You'll find 10 crystals that contain iridium listed below together with their volume per atom, Poisson's ratio, longitudinal speed of sound and shear modulus, each calculated with PET-OMat-S using UPET 0.3.1.

| crystal | volume per atom (Å³) | Poisson's ratio | longitudinal speed of sound (km/s) | shear modulus (GPa) |
|---|---|---|---|---|
| IrMoO5 (Amm2) | 13.38 | 0.3074 | 6.611 | 80.05 |
| NiIrRu2 (Pmm2) | 13.35 | 0.3033 | 5.693 | 128.89 |
| Ir3Ru4 (R-3m) | 14.10 | 0.2334 | 5.949 | 203.11 |
| TiTaIrMo (F-43m) | 15.89 | 0.2952 | 5.219 | 106.88 |
| In2Ir (antifluorite) | 22.08 | 0.4129 | 3.454 | 18.73 |
| IrAs3 (Im-3) | 19.90 | 0.2375 | 4.989 | 74.54 |
| TaCo4Ir2W (Amm2) | 12.99 | 0.2728 | 5.401 | 143.45 |
| Ag4Pt3Ir (P-6m2) | 16.27 | 0.3472 | 3.977 | 57.11 |
| ZrIr3 (Cu3Au type) | 15.73 | 0.2528 | 5.145 | 154.39 |
| LaCe2Ir9 (R3m) | 18.32 | 0.3621 | 4.083 | 58.51 |

If you compare two crystals, the one with the higher Poisson's ratio usually has the lower shear modulus. NiIrRu2 goes against this: its Poisson's ratio is higher than that of IrAs3 (0.3033 against 0.2375), yet its shear modulus is higher (128.89 GPa against 74.54 GPa). The Poisson's ratio hardly differs between Ir3Ru4 (0.2334) and IrAs3 (0.2375), whereas the shear modulus does: 203.11 GPa for Ir3Ru4, 74.54 GPa for IrAs3.